Crystals of three elements compared by formation energy, density and volume per atom

Below are calculated values of formation energy, density and volume per atom for 14 crystals of three elements. The calculations used PBEsol in CP2K. The mean atomic mass is not a calculated result. It follows from the formula.

```
crystal,structure,formation energy (eV/atom),density (g/cm³),volume per atom (Å³),mean atomic mass (u)
ScGaO3,R32,-2.709,5.026,10.7,32.5
AlGaO3,cubic perovskite,-1.588,4.962,9.7,28.9
Cs2TeBr6,Fm-3m,-1.281,4.436,36.3,97.0
SrPd2P2,I4/mmm,-0.852,6.932,17.4,72.5
Al5Ni2Ru3,P2/m,-0.677,7.239,12.7,55.6
Co2Pt3Si10,I4/mmm,-0.519,7.485,14.6,65.6
AlGa4P5,Imm2,-0.452,3.746,20.4,46.1
GeSnSe2,P4/mmm,-0.329,5.847,24.8,87.3
Zr3TiRe8,P3m1,-0.303,14.952,16.8,150.9
Ga3InAs4,P-4m2,-0.256,5.259,24.6,78.0
GeSb2Se4,I-4m2,-0.142,5.707,26.3,90.3
CdSnP2,R3m,-0.034,4.655,26.1,73.3
TaSi2C3,P3m1,-0.020,6.513,11.6,45.5
Ge2SnN4,Pm,0.070,5.412,14.0,45.7
```

Cs2TeBr6 has the largest volume per atom in the table, at 36.3 Å³. AlGaO3 has the smallest, at 9.7 Å³. Sorting by mean atomic mass roughly sorts by volume per atom in the same direction. The match is not exact. Zr3TiRe8 and CdSnP2 do not fit the tendency. The mean atomic mass is 150.9 u for Zr3TiRe8 and 73.3 u for CdSnP2. The volume per atom is 16.8 Å³ for Zr3TiRe8 and 26.1 Å³ for CdSnP2, so the volume per atom of Zr3TiRe8 is smaller.